## Density of states near the Fermi level, density and lattice parameter a of crystals with the fcc structure

PBEsol calculations in ABINIT supply the density of states near the Fermi level, density and lattice parameter a for the 6 crystals with the fcc structure of this table.

| crystal | DOS within 0.2 eV of the Fermi level (states/eV per atom) | density (g/cm³) | a (Å) |
|---|---|---|---|
| Pb | 0.49 | 11.5 | 4.9343 |
| Ni | 1.64 | 9.4 | 3.4650 |
| Re | 0.84 | 21.2 | 3.8802 |
| Tc | 1.08 | 11.5 | 3.8338 |
| Sn | 0.54 | 7.4 | 4.7356 |
| Rb | 0.90 | 1.6 | 7.0256 |

As a rule, the density of states near the Fermi level is lower where the lattice parameter a is larger, with some exceptions. Rb has a larger lattice parameter a than Sn (7.0256 Å against 4.7356 Å). Its density of states near the Fermi level, at 0.90 states/eV per atom, is nevertheless higher than the 0.54 states/eV per atom of Sn. Of the crystals listed, Rb has the largest lattice parameter a, at 7.0256 Å, and Ni the smallest, at 3.4650 Å.